# Results for point defects in crystals that contain nitrogen: outward shift of the neighbours, density of states near the Fermi level and maximum shift of a host atom

Listed are 11 point defects in crystals that contain nitrogen with their outward shift of the neighbours, density of states near the Fermi level and maximum shift of a host atom, as calculated by r2SCAN in the unnamed plane-wave code.

```
crystal,crystal structure,defect,mean outward shift of neighbours (Å),DOS within 0.4 eV of the Fermi level (states/eV per atom),max. shift of a host atom (Å)
Hf4CN2,I-4m2,"N vacancy (site 1 of 2), cell of 34 atoms",0.1,0.46,0.075
Ta3Nb4VN8,Cm,"Nb vacancy (site 2 of 4), cell of 31 atoms",0.1,0.21,0.137
TiNb3N4,P-6m2,"Nb vacancy (site 2 of 2), cell of 31 atoms",0.1,0.34,0.225
TiTaCN,R3m,"Ti vacancy, cell of 27 atoms",0.1,0.25,0.143
Sc8ZrN6,R-3,"Zr-on-Sc antisite (3-fold site), cell of 30 atoms",0.0,0.37,0.032
TiNbCN,P-6m2,"Nb vacancy (next to 5 C), cell of 35 atoms",0.0,0.39,0.078
Hf2AlN,P6_3/mmc,"N vacancy, cell of 31 atoms",0.0,0.43,0.044
Zr2Hf3N5,R-3m,"Hf vacancy (site 2 of 2), cell of 29 atoms",0.1,0.23,0.116
Hf2Ti4C3N3,C2,"Ti vacancy (site 1 of 2), cell of 35 atoms",0.1,0.21,0.159
Nb2CN,Pmm2,"N vacancy, cell of 31 atoms",0.0,0.49,0.041
TaMoN2,P-6,"Ta vacancy (3-fold site), cell of 35 atoms",0.0,0.40,0.066
```

A larger maximum shift of a host atom mostly goes with a lower density of states near the Fermi level. The tendency does not hold for the N vacancy in Hf4CN2 compared with the Zr-on-Sc antisite in Sc8ZrN6. With maximum shift of a host atom values of 0.075 Å and 0.032 Å, their densities of states near the Fermi level are 0.46 states/eV per atom and 0.37 states/eV per atom, so the density of states near the Fermi level of the N vacancy in Hf4CN2 is higher.